In this experiment the change in volume per atom and distance to the site's neighbours of 7 point defects in crystals that contain hafnium were computed with PBEsol, and VASP 6.6.1 was used for all runs. The table collects the results.

| crystal | crystal structure | defect | change in volume (%) | mean distance to neighbours (Å) |
|---|---|---|---|---|
| HfIr3 | Cu3Au type | Mn-doped, cell of 32 atoms | −1.34 | 2.679 |
| Hf4Al3 | P6/mmm | Ga-doped, cell of 28 atoms | −0.37 | 2.905 |
| Hf2MoC3 | P6_3mc | 5.56% N | −0.08 | 2.084 |
| HfO2 | P4_2/nmc | Sn-doped, cell of 24 atoms | 0.52 | 2.237 |
| HfPtSi | Pnma | 12.5% Ag | 0.61 | 2.830 |
| Hf2Ti3CN4 | R3m | 6.25% S | 2.53 | 2.378 |
| HfZn2O4 | spinel | P-doped, cell of 28 atoms | 3.27 | 2.458 |

For this set of crystals, knowing the distance to the site's neighbours says little about the change in volume per atom. The largest change in volume per atom in this set belongs to P-doped HfZn2O4 (3.27 %) and the smallest to Mn-doped HfIr3 (−1.34 %).